**Films that contain titanium: mean nearest-neighbour distance and surface energy**

The table lists mean nearest-neighbour distance and surface energy for 12 films that contain titanium, calculated with PET-OMat-S in UPET.

```
crystal          crystal structure    film  mean nearest-neighbour distance (Å)  surface energy (J/m²)
ZrTiNbN3(110)                 I4mm   8.8 Å                                2.129                  0.988
ZrTiGe2(11-20)               P-6m2   5.9 Å                                2.571                  1.586
MgTiTlAg(110)                F-43m   7.2 Å                                2.844                  0.750
TiCrP(10-10)                 P-62m  11.0 Å                                2.392                  2.361
TiSnS4(110)                   Imma   5.0 Å                                2.359                  0.247
Ti4CN(100)                   I-4m2   4.2 Å                                2.079                  1.825
TiMoSi2(100)                Pmn2_1   7.9 Å                                2.447                  1.815
Ti5CN4(010)                   Immm   8.5 Å                                2.062                  1.134
TiAg(110)                   P4/nmm   6.1 Å                                2.816                  1.491
TiCo(110)                CsCl type  16.9 Å                                2.525                  1.710
TiTaSi2Ge2(100)                 C2   8.5 Å                                2.577                  1.603
Ti2AlCu(001)                P2_1/m  22.5 Å                                2.634                  2.093
```

The mean nearest-neighbour distances do not follow the surface energies in any recognisable pattern. The surface energy ranges from 0.247 J/m² for TiSnS4(110) up to 2.361 J/m² for TiCrP(10-10).